Table of films with (0001) faces with their computed electron affinity, ionisation energy and minimum direct gap

For 9 films with (0001) faces we calculated the electron affinity, ionisation energy and minimum direct gap with HSE06 in VASP 6.6.1, and the table collects the results. One thing to keep in mind is that the structures were relaxed with PBE before these calculations were done.

```
crystal      crystal structure                               film  electron affinity (eV)  ionisation energy (eV)  minimum direct gap (eV)
K3P(0001)             P6_3/mmc                             10.1 Å                   1.655                    2.38                     0.81
SiO2(0001)              P3_221                              7.3 Å                   4.536                    9.68                     5.18
GeO2(0001)              P3_221                              9.6 Å                   4.482                    9.60                     5.16
Ge3Br(0001)                  –  10 Å, H-capped, Br at the surface                   5.214                    5.82                     0.60
Sn3N4(0001)             P6_3/m                              3.5 Å                   4.650                    6.83                     2.34
Ge(0001)              P6_3/mmc                   16.8 Å, H-capped                   4.042                    4.57                     0.53
Te(0001)                P3_121                              6.0 Å                   5.216                    5.94                     1.24
MgO(0001)             P6_3/mmc                             12.7 Å                   1.862                    6.67                     4.83
AlP(0001)                 R-3m                              6.6 Å                   3.101                    6.08                     3.21
```

In this table there is no clear connection between the electron affinity and the ionisation energy. The electron affinity is largest for Te(0001) (5.216 eV) and smallest for K3P(0001) (1.655 eV).